### Calculated volume per atom, maximum atomic spin moment and formation energy of crystals of three elements

The table lists the volume per atom, maximum atomic spin moment and formation energy of 8 crystals of three elements. The values were calculated with PBE in VASP. The mean atomic mass is not a calculated result. It follows from the chemical formula. PBE usually gives volumes slightly larger than measured ones. Its densities are therefore slightly too low.

```
crystal   structure  mean atomic mass (u)  volume per atom (Å³)  max. spin moment of an atom (μB)  formation energy (eV/atom)
FeCoC2       Pmc2_1                    35                  8.15                               2.1                       0.517
YMnB4          Pbam                    31                  9.57                               1.0                      −0.654
V4Fe4Si7     I4/mmm                    42                 12.24                               0.9                      −0.481
Sr3Fe8B6       Fmmm                    46                 12.39                               1.6                      −0.055
La2MgNi9        R3m                    69                 14.54                               0.2                      −0.296
Al6CoCu3       P3m1                    41                 14.59                               0.0                      −0.301
Ca2Li3Ni   P6_3/mmc                    27                 21.85                               0.0                       0.024
KIn9Ni2      P6/mmm                    99                 24.87                               0.0                      −0.128
```

KIn9Ni2 has the largest volume per atom in the table (24.87 Å³). The smallest belongs to FeCoC2 (8.15 Å³). Crystals with a larger maximum atomic spin moment mostly have a smaller volume per atom. Sr3Fe8B6 and YMnB4 are an exception. Sr3Fe8B6 has the larger maximum atomic spin moment (1.6 μB against 1.0 μB). Yet its volume per atom is larger, at 12.39 Å³ against 9.57 Å³.